Calculated bulk modulus, minimum optical phonon frequency, shear modulus and elastic constant C33 of crystals that contain platinum

The table below lists the bulk modulus, minimum optical phonon frequency, shear modulus and elastic constant C33 of 10 crystals that contain platinum, as I calculated them with MACE-MPA-0 in MACE.

| crystal | structure | bulk modulus (GPa) | min. optical phonon at Γ (cm⁻¹) | shear modulus (GPa) | C33 (GPa) |
|---|---|---|---|---|---|
| NiPtRuSi6 | P3m1 | 157 | 41.85 | 23.07 | 209 |
| CoCu6Pt | P-6m2 | 150 | 86.25 | 51.18 | 266 |
| Al3NiCuPt | P3m1 | 159 | 78.17 | 34.17 | 276 |
| NiCuPt | P3m1 | 187 | 80.85 | 72.43 | 284 |
| Cu6PtIr | P-6m2 | 161 | 66.54 | 49.66 | 274 |
| MnPdPt2 | P4mm | 189 | 48.99 | 63.51 | 243 |
| Ni2PdPt | R3m | 202 | 63.51 | 73.87 | 307 |
| FeCoNi9Pt | P4mm | 217 | 92.24 | 100.09 | 310 |
| Ta3Pt3SiGe2 | P-6 | 224 | 44.67 | 57.56 | 269 |
| Fe2NiPt | R3m | 171 | 66.61 | 48.79 | 275 |

The bulk modulus of Ta3Pt3SiGe2, 224 GPa, is the highest in the table, and that of CoCu6Pt, 150 GPa, is the lowest. In most pairs of crystals, the one with the higher shear modulus also has the higher bulk modulus. One deviation concerns CoCu6Pt and Al3NiCuPt: with 51.18 GPa against 34.17 GPa, CoCu6Pt has the higher shear modulus, yet its bulk modulus, 150 GPa, is lower than the 159 GPa of Al3NiCuPt.

Calculations of this kind do not show whether all of these crystals can be made, and some of them exist only on paper.